### Crystals that contain nickel and their calculated Fermi velocity and density of states near the Fermi level

This table reports calculated Fermi velocity and density of states near the Fermi level for 11 crystals that contain nickel. The calculations were made with r2SCAN in GPAW 26.7.0. Before these calculations, I relaxed the crystal structures with PBE. I obtained the mean atomic mass from the formula, not from the calculations.

| crystal | mean Fermi velocity (×10⁵ m/s) | mean atomic mass (u) | DOS within 0.2 eV of the Fermi level (states/eV per atom) |
|---|---|---|---|
| ZnNi (P4/mmm) | 7.21 | 62.0 | 0.3 |
| NiSi2 (fluorite) | 6.87 | 38.3 | 0.3 |
| AlNi (R-3m) | 6.49 | 42.8 | 0.4 |
| NiSi (Pmmn) | 5.85 | 43.4 | 0.3 |
| NiAs (NiAs type) | 5.66 | 66.8 | 0.5 |
| NiPd (R-3m) | 5.14 | 82.6 | 0.5 |
| FeNi (R-3m) | 3.69 | 57.3 | 0.9 |
| Fe2CoNi (P4/mmm) | 3.24 | 57.3 | 0.9 |
| NbAl2Ni (I-4m2) | 3.15 | 51.4 | 0.8 |
| NiPt (WC type) | 2.92 | 126.9 | 1.2 |
| NiPd (WC type) | 2.29 | 82.6 | 1.5 |

Crystals with a higher Fermi velocity mostly have a lower density of states near the Fermi level. The tendency does not hold for FeNi and NbAl2Ni. The Fermi velocity is 3.69 ×10⁵ m/s for FeNi and 3.15 ×10⁵ m/s for NbAl2Ni, so it is higher for FeNi, whereas the density of states near the Fermi level of FeNi (0.9 states/eV per atom) is higher than that of NbAl2Ni (0.8 states/eV per atom).